Here we give the elastic constant C12, elastic constant C11 and product of resistivity and mean free path of 8 crystals that contain cobalt. The values come from PBEsol calculations in VASP.

```
crystal	structure	C12 (GPa)	C11 (GPa)	resistivity × mean free path (×10⁻¹⁶ Ω m²)
CoAuSn4	P4/mmm	78	125	14.4
TiAlCo	I4mm	86	260	12.3
Al3Co	Cu3Au type	95	211	11.3
Al2CoRu	Heusler	137	344	9.8
Co2P	antifluorite	139	465	8.1
CoAs	NiAs type	157	269	8.2
GaCo	CsCl type	178	250	13.7
TiAlCoPt	P4mm	207	212	10.2
```

Of all crystals here, CoAuSn4 has the largest product of resistivity and mean free path. Its value is 14.4 ×10⁻¹⁶ Ω m². The smallest product of resistivity and mean free path belongs to Co2P, with 8.1 ×10⁻¹⁶ Ω m². In most cases, a crystal with a higher elastic constant C11 has a smaller product of resistivity and mean free path. This is a tendency, not a law. Among the departures from this tendency is TiAlCo. Its elastic constant C11 of 260 GPa exceeds the 212 GPa of TiAlCoPt, whereas its product of resistivity and mean free path (12.3 ×10⁻¹⁶ Ω m²) is larger than the 10.2 ×10⁻¹⁶ Ω m² found for TiAlCoPt. A further case does not fit either. For GaCo the elastic constant C11 is 250 GPa, and for Al3Co it is 211 GPa. The elastic constant C11 of GaCo is therefore higher. Its product of resistivity and mean free path, however, is larger: 13.7 ×10⁻¹⁶ Ω m² for GaCo and 11.3 ×10⁻¹⁶ Ω m² for Al3Co.